**Results for crystals of space group R-3: volume per atom and band gap**

For 9 crystals of space group R-3, the volume per atom and band gap come from calculations with r2SCAN in the unnamed code. The table collects them. The mean atomic mass is not a result of the calculations. It follows from the formula.

```
crystal    volume per atom (Å³)  mean atomic mass (u)  band gap (eV)
V6WN7                      8.87                    42            0.0
MgTiO3                    10.23                    24            4.1
MgHfO3                    11.46                    50            5.6
MgZrO3                    11.61                    33            5.1
La2ScAlO6                 12.06                    45            4.9
NaTaO3                    12.82                    50            5.2
Ti3Ni4                    12.85                    54            0.0
Ta3Ni4                    13.67                   111            0.0
Zr3Au4                    19.58                   152            0.0
```

As a tendency, the mean atomic mass is higher in crystals whose volume per atom is larger. La2ScAlO6 and MgHfO3 break the tendency. With 12.06 Å³, La2ScAlO6 has a larger volume per atom than MgHfO3, which has 11.46 Å³. Yet the mean atomic mass of La2ScAlO6, 45 u, is lower than that of MgHfO3, 50 u.